Using Quantum ESPRESSO with PBEsol, the mean nearest-neighbour distance, surface energy and work function were calculated for 11 films with (110) faces, and the results are collected below.

```
crystal      crystal structure    film  mean nearest-neighbour distance (Å)  surface energy (J/m²)  work function (eV)
RuO2(110)                 Pa-3   6.8 Å                               1.8884                  1.901               4.902
CrB(110)              I4_1/amd   6.1 Å                               1.8990                  3.312               5.109
TaNbC2(110)             P4/mmm   6.7 Å                               2.1486                  1.776               3.575
MnCo(110)            CsCl type   4.0 Å                               2.3431                  2.803               4.797
FeCo(110)            CsCl type   8.0 Å                               2.3806                  2.664               5.028
AlNi(110)            CsCl type  12.1 Å                               2.4462                  1.810               4.858
Al2Pt(110)        antifluorite  10.4 Å                               2.5092                  1.523               4.552
ZrPdSn(110)       half-Heusler  11.2 Å                               2.6785                  1.916               4.157
Ag(110)                    fcc   8.6 Å                               2.8066                  1.208               4.316
YSb(110)             rock salt   6.5 Å                               3.0106                  1.239               3.958
CsK3(110)               P4/mmm  11.3 Å                               4.5272                  0.098               2.286
```

Among the crystals listed, CsK3(110) has the largest mean nearest-neighbour distance (4.5272 Å) and RuO2(110) the smallest (1.8884 Å). Surface energy and mean nearest-neighbour distance broadly run against each other in this set, with a higher surface energy usually matched by a smaller mean nearest-neighbour distance.

The tendency does not hold for MnCo(110) compared with RuO2(110). Although the surface energy of MnCo(110) is higher, 2.803 J/m² as opposed to 1.901 J/m², its mean nearest-neighbour distance of 2.3431 Å is larger than the 1.8884 Å of RuO2(110). ZrPdSn(110) and TaNbC2(110) also do not follow the trend. The surface energy is higher for ZrPdSn(110) (1.916 J/m²) than for TaNbC2(110) (1.776 J/m²), while the mean nearest-neighbour distance of ZrPdSn(110) (2.6785 Å) is larger than that of TaNbC2(110) (2.1486 Å).